# Sulfur-doped crystals that contain tellurium and their substitution energy and gap between filled and empty levels

The following table contains calculated substitution energy and gap between filled and empty levels for 10 sulfur-doped crystals that contain tellurium. All calculations used r2SCAN and were run in the unnamed code.

```
crystal     crystal structure                     defect  substitution energy (eV)  gap between filled and empty levels (eV)
Sr5TeSe4                 I4/m  S-doped, cell of 40 atoms                     -0.11                                      2.53
BeTe              zinc blende  S-doped, cell of 54 atoms                     -0.89                                      2.35
AlAgTe2                 I-42d  S-doped, cell of 32 atoms                     -0.70                                      1.67
Al2CuAgTe4                I-4  S-doped, cell of 32 atoms                     -0.70                                      1.51
CdTe                 wurtzite  S-doped, cell of 36 atoms                     -0.30                                      1.15
PbTe                rock salt  S-doped, cell of 32 atoms                     -0.13                                      1.02
Cd3TeSe2                 P3m1  S-doped, cell of 54 atoms                     -0.02                                      0.55
ZnCu2SiTe4              I-42m  S-doped, cell of 32 atoms                     -0.52                                      0.49
GeSb2Te4                  R3m  S-doped, cell of 28 atoms                     -0.01                                      0.28
In3AgP2Te2              P-4m2  S-doped, cell of 32 atoms                      0.11                                      0.00
```

The gap between filled and empty levels and the substitution energy are inversely correlated in this set: a larger gap between filled and empty levels is mostly accompanied by a lower substitution energy. The trend does not hold for S-doped Sr5TeSe4 and S-doped Al2CuAgTe4. The gap between filled and empty levels is larger for S-doped Sr5TeSe4 (2.53 eV) than for S-doped Al2CuAgTe4 (1.51 eV), but the substitution energy of S-doped Sr5TeSe4, -0.11 eV, is higher than the -0.70 eV of S-doped Al2CuAgTe4. A comparison of S-doped PbTe with S-doped ZnCu2SiTe4 gives a further counter-example. Despite its larger gap between filled and empty levels (1.02 eV, against 0.49 eV for S-doped ZnCu2SiTe4), S-doped PbTe shows a substitution energy of -0.13 eV, which is higher than the value of -0.52 eV obtained for S-doped ZnCu2SiTe4. Across the table, the gap between filled and empty levels is largest for S-doped Sr5TeSe4 (2.53 eV) and smallest for S-doped In3AgP2Te2 (0.00 eV). All defects are neutral, and their energies refer to atoms exchanged with the pure elements.